**Band gaps of crystals that contain hafnium: calculated values**

Calculations were carried out with VASP at the MS1 level for 6 crystals that contain hafnium. The band gaps obtained are listed below. All structures had been relaxed previously, using HSE06+D3. Unlike the other quantities, the mean atomic mass follows from the composition alone and was not obtained from the calculations.

\begin{tabular}{lrr}
\hline
crystal & band gap (eV) & mean atomic mass (u) \\
\hline
HfSe3 (P2\_1/m) & 0.632 & 104 \\
ZrHf3Se12 (Cm) & 0.669 & 98 \\
ZrHfSe6 (P-1) & 0.696 & 93 \\
Zr3HfSe12 (Cm) & 0.722 & 87 \\
HfTiS4 (C2/m) & 0.730 & 59 \\
ZrHfTi2S8 (P-1) & 0.752 & 52 \\
\hline
\end{tabular}

When sorted by the band gap, the crystals appear in exactly the reverse order to that obtained by sorting by the mean atomic mass, without exception.